The table lists the longitudinal speed of sound and bulk modulus of 10 crystals of space group P4/mmm, calculated with MEAM in LAMMPS.

| crystal | longitudinal speed of sound (km/s) | bulk modulus (GPa) |
|---|---|---|
| Mn3Fe13 | 5.9 | 165 |
| MnFe6Co | 6.0 | 179 |
| MnFeCo6 | 5.9 | 200 |
| NiCu | 5.4 | 165 |
| MnCoNi6 | 5.8 | 186 |
| CoNi | 6.2 | 207 |
| Mn4FeCo3 | 5.3 | 171 |
| Co5Pd | 6.1 | 216 |
| FeCoNi6 | 6.0 | 190 |
| Fe3CoNi2 | 5.8 | 190 |

Where the longitudinal speed of sound is higher, the bulk modulus is mostly higher too. MnFe6Co departs from this pattern relative to Fe3CoNi2. Its longitudinal speed of sound is higher, 6.0 km/s against 5.8 km/s, while its bulk modulus is lower, 179 GPa against 190 GPa.